# Results for crystals of space group I-4m2 that contain iodine: band gap, density and lattice parameter a

I ran LDA calculations in SIESTA for 8 crystals of space group I-4m2 that contain iodine, and the table gives their band gap, density and lattice parameter a. Densities from LDA are usually slightly too high, because the volumes are slightly smaller than measured.

```
crystal     band gap (eV)  density (g/cm³)  a (Å)
MgScS2I               1.9            3.391  4.195
MgScSe2I              1.7            4.195  4.214
ScGeSe2I              0.8            4.613  4.193
ScPbSe2I              0.8            5.402  4.449
MgScTe2I              0.7            4.615  4.269
ScSnSe2I              0.5            4.673  4.383
Ti2AlPd3I2            0.0            7.231  3.760
AlPd3Bi2I2            0.0            8.844  3.737
```

Along MgScS2I 1.9 eV, MgScSe2I 1.7 eV, MgScTe2I 0.7 eV, where one element moves down its group, the band gap falls step by step. The density and the band gap tend to move in opposite directions in this set. ScPbSe2I does not follow this: its density is higher than that of MgScTe2I (5.402 g/cm³ against 4.615 g/cm³), yet its band gap is larger (0.8 eV against 0.7 eV).